**Maximum gap near the Fermi level, change in volume per atom and distance to the site's neighbours of point defects in crystals that contain carbon, calculated**

The table gives maximum gap near the Fermi level, change in volume per atom and distance to the site's neighbours of 8 point defects in crystals that contain carbon. These are calculated values, obtained with GFN1-xTB in tblite.

```
crystal  crystal structure                      defect  max. gap near the Fermi level (eV)  change in volume (%)  mean distance to neighbours (Å)
Si5SnC6                 R3   N-doped, cell of 48 atoms                                 2.7                 -0.40                            1.945
C                  diamond  Br-doped, cell of 54 atoms                                 2.3                  5.62                            1.984
Si5PbC6               P3m1  Ga-doped, cell of 36 atoms                                 2.1                  0.86                            2.131
Si4GeC5              I-4m2  Sb-doped, cell of 50 atoms                                 2.0                  0.50                            2.110
Si7SnC8                 Cm  Sb-doped, cell of 32 atoms                                 1.8                  1.38                            2.128
Si2C3                I-4m2   F-doped, cell of 50 atoms                                 1.7                  0.25                            2.163
Si4SnC5               P3m1  Sb-doped, cell of 70 atoms                                 1.3                  0.71                            2.201
SiC                   R-3m                    3.85% Ga                                 0.8                  0.65                            2.125
```

The maximum gap near the Fermi level ranges from 0.8 eV for SiC with 3.85% Ga to 2.7 eV for N-doped Si5SnC6. Crystals with a larger maximum gap near the Fermi level mostly have a smaller distance to the site's neighbours. The trend fails for Ga-doped Si5PbC6 and SiC with 3.85% Ga. Of the two, Ga-doped Si5PbC6 has the larger maximum gap near the Fermi level, at 2.1 eV against 0.8 eV. Yet its distance to the site's neighbours of 2.131 Å is larger than the 2.125 Å of SiC with 3.85% Ga.